### Single layers: calculated band gap and ionisation energy

For this numerical experiment the band gap and ionisation energy of 13 single layers were calculated with MS2, using GPAW, and the results are collected in the following table. The geometries entering the calculations had been obtained earlier by relaxation with PBE.

```
crystal	band gap (eV)	ionisation energy (eV)
CrMoGe2Te6	0.35	5.2
GeSnSe2S2	0.52	6.1
SnSe	1.15	4.8
HfSe2	0.80	5.8
GeSnSe4	0.47	6.0
GeS	1.88	5.2
GeBrN	1.73	6.6
WMoTe4	1.08	4.9
Ge4Se3S	1.32	4.7
PtSe2	1.51	5.9
PbO	2.68	4.7
In2Se3	0.70	6.4
ZrBrN	2.13	6.7
```

In the present set, the ionisation energy varies without any clear dependence on the band gap.